# Outward shift of the neighbours and maximum shift of a host atom of point defects in crystals that contain carbon, as calculated

For 13 point defects in crystals that contain carbon we calculated the outward shift of the neighbours and maximum shift of a host atom with GFN1-xTB in tblite, and the table collects the results.

| crystal | crystal structure | defect | mean outward shift of neighbours (Å) | max. shift of a host atom (Å) |
|---|---|---|---|---|
| Si4GeSnC4 | P3m1 | C vacancy (site 3 of 4), cell of 29 atoms | -0.23 | 1.081 |
| Ge3C | P3m1 | Ge vacancy (next to 3 C), cell of 35 atoms | 0.49 | 0.489 |
| Si3C | P-4m2 | C-on-Si antisite (next to 2 C), +1.2% biaxial strain in the (001) plane, cell of 32 atoms | -0.33 | 0.336 |
| GeC7 | P-43m | C vacancy (next to 4 C), cell of 31 atoms | 0.07 | 0.306 |
| Si3SnC4 | P-43m | Sn-on-Si antisite, cell of 64 atoms | 0.20 | 0.204 |
| HfTi3CN3 | R3m | Hf vacancy, +4.5% biaxial strain in the (0001) plane, cell of 31 atoms | 0.15 | 0.156 |
| Ti4C3N | R-3m | Ti vacancy (next to 3 C and 3 N), cell of 31 atoms | 0.10 | 0.124 |
| Ti2CN | R-3m | Ti vacancy (next to 3 C and 3 N), cell of 31 atoms | 0.09 | 0.101 |
| Si4Ge4SnC | Cm | Si-on-Ge antisite (site 2 of 4), cell of 30 atoms | -0.04 | 0.083 |
| Hf2Ti6CN7 | I4/mmm | N vacancy (site 2 of 3), cell of 31 atoms | -0.03 | 0.072 |
| Ti4CN3 | Cmmm | N vacancy (site 2 of 2), cell of 31 atoms | -0.04 | 0.054 |
| VC | rock salt | V vacancy, cell of 31 atoms | 0.02 | 0.032 |
| LiC6 | P6/mmm | Li vacancy, cell of 41 atoms | 0.00 | 0.020 |

In this table there is no clear connection between the outward shift of the neighbours and the maximum shift of a host atom. If you scan the outward shift of the neighbours column, the top value belongs to the Ge vacancy in Ge3C with 0.49 Å and the bottom value to the C-on-Si antisite in Si3C with -0.33 Å.